Summary of electron–phonon coupling constant, c-axis Drude plasma energy and lattice parameter a for crystals of space group R-3m that contain carbon

We calculated the electron–phonon coupling constant, c-axis Drude plasma energy and lattice parameter a of 16 crystals of space group R-3m that contain carbon with PBEsol, using the unnamed code, and the results are given below.

| crystal | electron–phonon coupling λ | c-axis Drude plasma energy (eV) | a (Å) |
|---|---|---|---|
| Ti2AsC | 1.32 | 3.13 | 3.1772 |
| NbVC2 | 0.78 | 5.06 | 3.0482 |
| HfTaC2 | 0.51 | 6.46 | 3.1900 |
| TiNbC2 | 0.51 | 5.90 | 3.0965 |
| TiVC2 | 0.49 | 4.89 | 2.9672 |
| TiTaC2 | 0.49 | 6.30 | 3.0947 |
| Hf2PC | 0.44 | 3.54 | 3.4056 |
| Ti2CN | 0.43 | 6.21 | 3.0023 |
| V2GaC | 0.32 | 4.13 | 2.9023 |
| Hf2BC | 0.32 | 4.40 | 3.2819 |
| ScNbC2 | 0.23 | 3.26 | 3.1746 |
| Hf3C2 | 0.21 | 2.75 | 3.2635 |
| Sc2C | 0.20 | 1.08 | 3.2986 |
| Ti2AlC | 0.19 | 2.02 | 3.0385 |
| ZrHfC2 | 0.18 | 3.33 | 3.2795 |
| Zr3C2 | 0.16 | 2.06 | 3.3106 |

A larger electron–phonon coupling constant tended to go with a higher c-axis Drude plasma energy. This did not hold for Ti2AsC and Ti2CN. Ti2AsC had a larger electron–phonon coupling constant (1.32, against 0.43 for Ti2CN), and yet its c-axis Drude plasma energy was lower: 3.13 eV against 6.21 eV. Ti2AsC had the largest electron–phonon coupling constant, 1.32, and Zr3C2 the smallest, 0.16. For TiVC2 0.49, TiNbC2 0.51, TiTaC2 0.49, the electron–phonon coupling constant did not follow the step down the group in a consistent way.